Below are LAK values of density, volume per atom and formation energy for 11 crystals that contain aluminium, obtained with VASP 6.6.1. Mean atomic masses derive from the chemical formulas, not from the calculations.

```json
[
  {"crystal": "Al8Pt5Ru3 (Pm-3m)", "density (g/cm³)": 11.0, "volume per atom (Å³)": 14.0, "mean atomic mass (u)": 93.4, "formation energy (eV/atom)": -0.97},
  {"crystal": "NbAlRu2 (Heusler)", "density (g/cm³)": 8.9, "volume per atom (Å³)": 15.0, "mean atomic mass (u)": 80.5, "formation energy (eV/atom)": -0.82},
  {"crystal": "Al3Ru2 (I4/mmm)", "density (g/cm³)": 6.8, "volume per atom (Å³)": 13.8, "mean atomic mass (u)": 56.6, "formation energy (eV/atom)": -0.81},
  {"crystal": "Al5W (P6_322)", "density (g/cm³)": 5.8, "volume per atom (Å³)": 15.1, "mean atomic mass (u)": 53.1, "formation energy (eV/atom)": -0.18},
  {"crystal": "BaZrAl2O6 (R32)", "density (g/cm³)": 5.7, "volume per atom (Å³)": 11.1, "mean atomic mass (u)": 37.9, "formation energy (eV/atom)": -3.17},
  {"crystal": "TiAl2Co (P4/mmm)", "density (g/cm³)": 4.8, "volume per atom (Å³)": 13.9, "mean atomic mass (u)": 40.2, "formation energy (eV/atom)": -0.41},
  {"crystal": "SrAl2In2 (Imm2)", "density (g/cm³)": 4.7, "volume per atom (Å³)": 26.2, "mean atomic mass (u)": 74.2, "formation energy (eV/atom)": -0.25},
  {"crystal": "NbAl3 (I4/mmm)", "density (g/cm³)": 4.5, "volume per atom (Å³)": 16.1, "mean atomic mass (u)": 43.5, "formation energy (eV/atom)": -0.50},
  {"crystal": "GaAlAs2 (P-4m2)", "density (g/cm³)": 4.3, "volume per atom (Å³)": 23.7, "mean atomic mass (u)": 61.6, "formation energy (eV/atom)": -0.54},
  {"crystal": "Ti4AlSiC2 (P-6m2)", "density (g/cm³)": 4.1, "volume per atom (Å³)": 13.6, "mean atomic mass (u)": 33.8, "formation energy (eV/atom)": -0.77},
  {"crystal": "CaAl2 (cubic Laves)", "density (g/cm³)": 2.5, "volume per atom (Å³)": 21.1, "mean atomic mass (u)": 31.3, "formation energy (eV/atom)": -0.34}
]
```

Crystals with a higher density mostly have a higher mean atomic mass as well. Compared with GaAlAs2, BaZrAl2O6 has a higher density, 5.7 g/cm³ against 4.3 g/cm³, but a lower mean atomic mass, 37.9 u against 61.6 u. GaAlAs2 is less dense than BaZrAl2O6 despite its heavier atoms, because they take up more room (23.7 Å³ against 11.1 Å³ per atom). The trend also fails for Al5W versus SrAl2In2, where the higher density of Al5W (5.8 g/cm³ vs. 4.7 g/cm³) is accompanied by a lower mean atomic mass (53.1 u vs. 74.2 u). The lower density of SrAl2In2 relative to Al5W, despite heavier atoms, follows from its larger volume per atom: 26.2 Å³ against 15.1 Å³. The mean density is 8.9 g/cm³ for the 3 crystals that contain ruthenium and 4.5 g/cm³ for all others. The density is highest for Al8Pt5Ru3, at 11.0 g/cm³, and lowest for CaAl2, at 2.5 g/cm³.